### Computed values of maximum shift of a host atom and defect formation energy for point defects in crystals that contain potassium

We start with 12 point defects in crystals that contain potassium. Their maximum shift of a host atom and defect formation energy were calculated with SevenNet-l3i5 in SevenNet 0.13.0, and the table shows the results.

| crystal | crystal structure | defect | max. shift of a host atom (Å) | defect formation energy (eV) |
|---|---|---|---|---|
| KAlF4 | P4/mbm | Al vacancy, cell of 23 atoms | 1.3 | 15.954 |
| K2ZrO3 | Pnma | O vacancy (next to 2 Zr), cell of 23 atoms | 0.3 | 6.150 |
| KH3F4 | R-3c | K vacancy, cell of 31 atoms | 0.3 | 6.142 |
| KMgF3 | cubic perovskite | K vacancy, cell of 39 atoms | 0.1 | 5.281 |
| K2TaNbO6 | P4/mmm | H interstitial, cell of 31 atoms | 0.2 | 3.077 |
| KNaTiO3 | C2/c | K vacancy, cell of 35 atoms | 0.2 | 3.010 |
| KPd2O3 | R-3m | O vacancy, cell of 23 atoms | 0.2 | 2.123 |
| K4ZnAsP | R3m | Zn vacancy, cell of 27 atoms | 2.1 | 1.229 |
| K5Te3 | I4/m | K vacancy (6-fold site), cell of 31 atoms | 0.5 | 1.206 |
| KMgP | P4/nmm | K vacancy, cell of 23 atoms | 0.1 | 1.169 |
| RbKAl2F8 | Cmmm | F interstitial, cell of 25 atoms | 1.4 | 0.780 |
| K2O | antifluorite | O vacancy, cell of 47 atoms | 0.2 | 0.127 |

If you compare the defect formation energy with the maximum shift of a host atom crystal by crystal, no clear trend appears. The defects are taken as neutral. Their energies are given for atoms exchanged with the pure elements.